This table lists the outward shift of the neighbours, maximum shift of a host atom and maximum gap near the Fermi level of 10 point defects in crystals that contain hafnium, calculated with PBEsol in Quantum ESPRESSO 7.5.

| crystal | crystal structure | defect | mean outward shift of neighbours (Å) | max. shift of a host atom (Å) | max. gap near the Fermi level (eV) |
|---|---|---|---|---|---|
| Sr2HfSnO6 | I4/m | O vacancy (4-fold site), cell of 29 atoms | -0.1 | 0.32 | 2.6 |
| Ba2HfTiO6 | Amm2 | O vacancy (next to 1 Hf and 1 Ti), cell of 29 atoms | 0.0 | 0.09 | 2.3 |
| Zr3HfO8 | Amm2 | Hf-on-Zr antisite (site 2 of 2), cell of 24 atoms | 0.0 | 0.01 | 4.2 |
| ZrHf3O8 | I-42m | Zr-on-Hf antisite (8-fold site), cell of 24 atoms | 0.0 | 0.02 | 4.3 |
| LaYHf2O7 | Imma | Hf-on-La antisite, cell of 44 atoms | -0.2 | 0.27 | 2.9 |
| ZrHfSe4 | – | Hf-on-Zr antisite, sheet, cell of 24 atoms | 0.0 | 0.01 | 0.4 |
| HfO2 | P4_2/nmc | Hf vacancy, −3% biaxial strain in the (001) plane, cell of 23 atoms | 0.1 | 0.25 | 3.3 |
| HfTiO4 | P2_1 | Ti-on-Hf antisite, cell of 24 atoms | -0.1 | 0.14 | 2.5 |
| ZrHf2TiO8 | C2/m | Zr-on-Hf antisite, cell of 36 atoms | 0.0 | 0.01 | 2.6 |
| ZrHfO4 | Pmn2_1 | Hf-on-Zr antisite, cell of 24 atoms | 0.0 | 0.02 | 3.8 |

Among these, the Zr-on-Hf antisite in ZrHf3O8 has the largest maximum gap near the Fermi level (4.3 eV) and the Hf-on-Zr antisite in ZrHfSe4 has the smallest maximum gap near the Fermi level (0.4 eV). Sorting by outward shift of the neighbours doesn't bring the maximum gap near the Fermi level into any clear order here.